### Crystals of three elements: density of states near the Fermi level, net spin moment per atom and degree of spin polarisation near the Fermi level

For 13 crystals of three elements, we calculated the density of states near the Fermi level, net spin moment per atom and degree of spin polarisation near the Fermi level with PBEsol, running FLEUR MaX-R8.1. Here is what came out.

```
crystal    structure  DOS within 0.2 eV of the Fermi level (states/eV per atom)  net moment per atom (μB)  degree of spin polarisation (%)
Mn2AlB2         Cmmm                                                        0.6                      0.10                            14.26
NbCo2Pt       P4/mmm                                                        0.6                      0.15                            23.15
GaCoCu2      Heusler                                                        0.8                      0.16                            36.01
Al2CoPt      Heusler                                                        0.4                      0.24                            14.30
VPtTe4         P-3m1                                                        0.6                      0.26                            65.76
Ni3PdPt4        P4mm                                                        1.5                      0.40                            36.35
MnFeGe4         I422                                                        0.5                      0.41                            22.98
ScMnC2          R-3m                                                        0.5                      0.44                            31.71
Co2PdGe      Heusler                                                        1.2                      0.59                            57.89
CsMn2P2       I4/mmm                                                        0.7                      0.71                            64.80
MnCuPd2      Heusler                                                        0.3                      1.12                            10.38
Nd2BiO2       I4/mmm                                                        5.1                      1.23                            97.12
Fe3Co3Ni2       Pmmm                                                        1.0                      1.67                            44.79
```

Where the degree of spin polarisation near the Fermi level is higher, the density of states near the Fermi level is usually higher too. VPtTe4 and Ni3PdPt4 go against this. The degree of spin polarisation near the Fermi level of VPtTe4 is higher (65.76 % versus 36.35 %), but its density of states near the Fermi level, 0.6 states/eV per atom, is lower than the 1.5 states/eV per atom of Ni3PdPt4. The same happens with ScMnC2 and Mn2AlB2. At 31.71 %, ScMnC2 has the higher degree of spin polarisation near the Fermi level (14.26 % for Mn2AlB2), and still its density of states near the Fermi level of 0.5 states/eV per atom is lower than the 0.6 states/eV per atom found for Mn2AlB2. None of the other crystals reaches the density of states near the Fermi level of Nd2BiO2, which is 5.1 states/eV per atom, and none goes below that of MnCuPd2, which is 0.3 states/eV per atom.